**Degree of spin polarisation near the Fermi level and volume per atom across crystals of space group P4/mmm that contain oxygen**

The table below lists the degree of spin polarisation near the Fermi level and volume per atom of 14 crystals of space group P4/mmm that contain oxygen, calculated with PBE in VASP.

```
crystal,degree of spin polarisation (%),volume per atom (Å³)
AlNiBi2O6,3,11.0
SrMnNO2,58,11.5
PrAlSO2,100,13.9
Ba2VMoO6,25,12.9
Ba2VNiO6,75,12.8
SrFeNO2,8,11.5
La2AlNiO6,1,11.2
Y2AlFeO6,59,10.5
La2VAlO6,84,11.6
KTi2FeO6,93,11.6
KGdCr2O6,100,11.1
CaOsTeO2,4,18.6
CdCoO2,97,11.9
LuTiAl2O6,100,9.7
```

Averaging over the 3 crystals that contain nickel, we obtain a degree of spin polarisation near the Fermi level of 26 %, whereas the rest of the table gives 66 %. Within this set of crystals, the degree of spin polarisation near the Fermi level and the volume per atom vary without any clear connection between them.